Crystals that contain boron: elastic constant C13 and volume per atom

Let us work through a set of 14 crystals that contain boron. Their elastic constant C13 and volume per atom were calculated with UPET 0.3.1 at the PET-OMat-S level and are listed below. Some of the crystals in this list exist only on paper. Calculations of this kind do not settle whether all of them can be made.

```json
[
  {"crystal": "CoNiB2", "structure": "P4/mmm", "C13 (GPa)": 264, "volume per atom (Å³)": 7.79},
  {"crystal": "CrFeB4", "structure": "P-6m2", "C13 (GPa)": 105, "volume per atom (Å³)": 7.86},
  {"crystal": "NbB2", "structure": "P6/mmm", "C13 (GPa)": 166, "volume per atom (Å³)": 9.35},
  {"crystal": "Ga2B3SbN6", "structure": "P3m1", "C13 (GPa)": 51, "volume per atom (Å³)": 9.45},
  {"crystal": "AlB2PN2", "structure": "P3m1", "C13 (GPa)": 64, "volume per atom (Å³)": 9.61},
  {"crystal": "B2AsN", "structure": "P3m1", "C13 (GPa)": 90, "volume per atom (Å³)": 9.92},
  {"crystal": "Ir5B4", "structure": "P6_3/mmc", "C13 (GPa)": 237, "volume per atom (Å³)": 11.31},
  {"crystal": "TbCoAgB2", "structure": "I-4m2", "C13 (GPa)": 104, "volume per atom (Å³)": 12.88},
  {"crystal": "Zr2CrB2", "structure": "P4/mbm", "C13 (GPa)": 99, "volume per atom (Å³)": 13.12},
  {"crystal": "Li3Hf2Ir3B", "structure": "R3m", "C13 (GPa)": 83, "volume per atom (Å³)": 13.94},
  {"crystal": "VGe2B", "structure": "R3m", "C13 (GPa)": 54, "volume per atom (Å³)": 14.19},
  {"crystal": "NbGe2B", "structure": "R3m", "C13 (GPa)": 55, "volume per atom (Å³)": 15.57},
  {"crystal": "BaPt2B2", "structure": "I4/mmm", "C13 (GPa)": 25, "volume per atom (Å³)": 18.21},
  {"crystal": "In4BAs2P3", "structure": "R3m", "C13 (GPa)": 36, "volume per atom (Å³)": 24.74}
]
```

Now compare volume per atom with elastic constant C13. On the whole, the crystals with a larger volume per atom are the ones whose elastic constant C13 is lower. An exception appears with Zr2CrB2 and Ga2B3SbN6. Although Zr2CrB2 has the larger volume per atom (13.12 Å³ against 9.45 Å³), its elastic constant C13 of 99 GPa is higher than the 51 GPa of Ga2B3SbN6. The elastic constant C13 ranges from 25 GPa for BaPt2B2 up to 264 GPa for CoNiB2.